The band gap and effective electron mass of 7 crystals of space group C2 were calculated with CP2K at the PBE level and are collected in the table. The geometries used here come from an earlier relaxation with r2SCAN. The mean atomic mass column is derived from the formula and is not a result of the runs.

| crystal | band gap (eV) | electron mass (mₑ) | mean atomic mass (u) |
|---|---|---|---|
| Si3GeO8 | 4.98 | 0.65 | 23.74 |
| Si6GeSnO16 | 4.16 | 0.87 | 25.66 |
| SiGe3O8 | 3.88 | 0.50 | 31.16 |
| Rb3NaH4 | 2.87 | 0.51 | 35.43 |
| Mg3Zn3Al4N8 | 1.94 | 0.23 | 27.17 |
| Mg3Zn3Ga4N8 | 1.06 | 0.13 | 36.67 |
| Si11Sn | 0.61 | 0.26 | 35.64 |

The largest effective electron mass belongs to Si6GeSnO16 (0.87 mₑ), the smallest effective electron mass to Mg3Zn3Ga4N8 (0.13 mₑ). In most cases a crystal with a larger effective electron mass also has a larger band gap.

One exception is Si6GeSnO16, whose effective electron mass of 0.87 mₑ is larger than the 0.65 mₑ of Si3GeO8, whilst its band gap, 4.16 eV, is smaller than 4.98 eV. Of the crystals listed, 3 contain germanium. Their mean effective electron mass is 0.67 mₑ, compared with 0.28 mₑ for the rest.

PBE usually gives band gaps below the measured values.